**Calculated Fermi velocities for crystals of space group P3m1**

Here are 11 crystals of space group P3m1. The columns show Fermi velocities. These are calculated values. The method is r2SCAN, and the program is GPAW 26.7.0. The geometries were not relaxed in this step. They had been relaxed with rev-vdW-DF2 before. The atomic mass column needs no calculation. The formula fixes it.

```
crystal	mean Fermi velocity (×10⁵ m/s)	mean atomic mass (u)
TlAuAsCl	3.21	128
GeSnPbC	3.41	103
NbBiCl	4.54	112
PtTeSe	5.19	134
GePbC2	5.36	76
CrTeSe	5.54	86
B2TeC	6.55	40
TaGeSnC	6.58	96
SiGe2C	6.87	46
SnGeSiC	7.93	58
GaBAsN	10.68	42
```

Among these crystals, GaBAsN has the highest Fermi velocity. TlAuAsCl has the lowest one. Compare the Fermi velocity with the mean atomic mass. Crystals with a higher Fermi velocity mostly have a lower mean atomic mass. This is a tendency, not a rule. Not every pair fits. SnGeSiC has the higher Fermi velocity, 7.93 ×10⁵ m/s compared with 6.55 ×10⁵ m/s for B2TeC. Its mean atomic mass, 58 u, is higher than the 40 u of B2TeC. B2TeC and TaGeSnC are close in Fermi velocity, with 6.55 ×10⁵ m/s and 6.58 ×10⁵ m/s. They differ clearly in mean atomic mass. The values are 40 u and 96 u. Some crystals in this list exist only on paper. Whether the others can all be made is not shown by these calculations.